## Computed distance to the site's neighbours and change in volume per atom for point defects in crystals that contain tin

The table below lists the distance to the site's neighbours and change in volume per atom of 18 point defects in crystals that contain tin, all calculated with PBEsol in the unnamed plane-wave code.

| crystal | crystal structure | defect | mean distance to neighbours (Å) | change in volume (%) |
|---|---|---|---|---|
| Si2GeSnC2 | P3m1 | B-doped, cell of 36 atoms | 2.080 | 0.93 |
| SnC | P6_3mc | N-doped, cell of 48 atoms | 2.203 | 0.26 |
| Cu2ZnSnS4 | I-42m | Ta-doped, cell of 32 atoms | 2.323 | -0.60 |
| Si2Ge3Sn | Cm | 16.7% P | 2.419 | -1.45 |
| Ge3Sn2 | Cm | As-doped, cell of 30 atoms | 2.605 | 0.89 |
| SiGe3Sn2 | P3m1 | 25% In | 2.639 | -0.40 |
| IrSn2 | fluorite | 3.12% Ge | 2.649 | -0.51 |
| Cu2ZnSnSe4 | I-4 | Ge-doped, cell of 32 atoms | 2.681 | 3.45 |
| Cu3Sn | P6_3/mmc | 8.33% Mn | 2.697 | 0.58 |
| ZrSn3Te8 | R-3m | 12.5% As | 2.716 | -2.60 |
| Rh2Sn | Pnma | 25% In | 2.747 | -0.28 |
| Cu5Sn2Te7 | C2 | 10% In | 2.820 | 3.44 |
| Sn5Se7 | C2/m | 6.67% Bi | 2.830 | 0.03 |
| CuAg5Sn2 | Pm | Au-doped, cell of 32 atoms | 2.917 | 0.09 |
| In2Ag9Sn | P2/m | Li-doped, cell of 24 atoms | 2.919 | -0.43 |
| Cd2Sn2Sb3P | C2 | 8.33% Bi | 2.962 | 1.50 |
| HfSn2 | P6_222 | 11.1% Ti | 3.047 | -0.81 |
| SnTe | rock salt | Cl-doped, cell of 32 atoms | 3.164 | -0.22 |

For distance to the site's neighbours, the extremes are Cl-doped SnTe (3.164 Å), with the largest value, and B-doped Si2GeSnC2 (2.080 Å), with the smallest value. In this table, change in volume per atom and distance to the site's neighbours show no clear relation to each other. A mean distance to the site's neighbours of 2.379 Å applies to the 3 crystals that contain silicon, against 2.752 Å for all other entries.